**Tabulated mean nearest-neighbour distance and formation energy for crystals of space group P4/mmm that contain copper**

Each of the 16 crystals of space group P4/mmm that contain copper in the table has been treated with PET-OMat-S in UPET, and the mean nearest-neighbour distance and formation energy given there are the results of these calculations.

```
crystal	mean nearest-neighbour distance (Å)	formation energy (eV/atom)
GaCuRe2	2.603	0.448
Cd2Cu2N	2.253	0.351
Cu3Os	2.573	0.262
Al4CuAg	2.546	0.066
NiCu4Ag2Pt	2.592	0.040
LiCdCu6	2.570	0.022
AlCuMo2	2.629	-0.008
Al2CuAg	2.758	-0.056
Ni4CuAgSn2	2.607	-0.092
Ti4Al3CoCu8	2.569	-0.125
Ti3AlCu2	2.713	-0.181
Al4Ni2CuAg	2.564	-0.347
Al4CuIr	2.556	-0.355
Ti2CuRu	2.662	-0.400
La2CuPd	3.174	-0.434
Al4Ni5Cu	2.479	-0.532
```

The formation energy ranges from -0.532 eV/atom for Al4Ni5Cu to 0.448 eV/atom for GaCuRe2. No clear relation between mean nearest-neighbour distance and formation energy emerges from this table. Some of the crystals considered here exist only on paper. The calculations say nothing about whether each can be made.